## Table of band gap, volume per atom and formation energy for crystals that contain strontium

We calculated the band gap, volume per atom and formation energy of 11 crystals that contain strontium with rev-vdW-DF2 in Quantum ESPRESSO. The table collects the results.

```
crystal     structure  band gap (eV)  volume per atom (Å³)  formation energy (eV/atom)
SrMgI4           R-3m           1.73                 38.48                     −1.4762
SrPbSbI           R3m           1.25                 38.19                     −1.0434
SrPbAsI           R3m           1.40                 34.61                     −1.1182
SrCaBr4        P4/nmm           2.92                 33.26                     −2.1423
SrPbPI            R3m           1.55                 33.09                     −1.0968
SrPbBr4        P4/nmm           2.41                 31.76                     −1.6161
Na4SrTe2F2     P4/mmm           0.49                 31.76                     −1.6703
Sr2Bi2Se5       P-3m1           0.60                 29.71                     −1.1426
SrPbCl4        P4/nmm           3.19                 27.15                     −1.8596
SrPbF4         P4/nmm           4.19                 16.46                     −3.1353
SrPbH4         P4/nmm           0.83                 14.81                     −0.1591
```

The data show no clear connection between the volume per atom and the formation energy. Of all entries, SrMgI4 has the largest volume per atom and SrPbH4 the smallest volume per atom, with 38.48 Å³ and 14.81 Å³.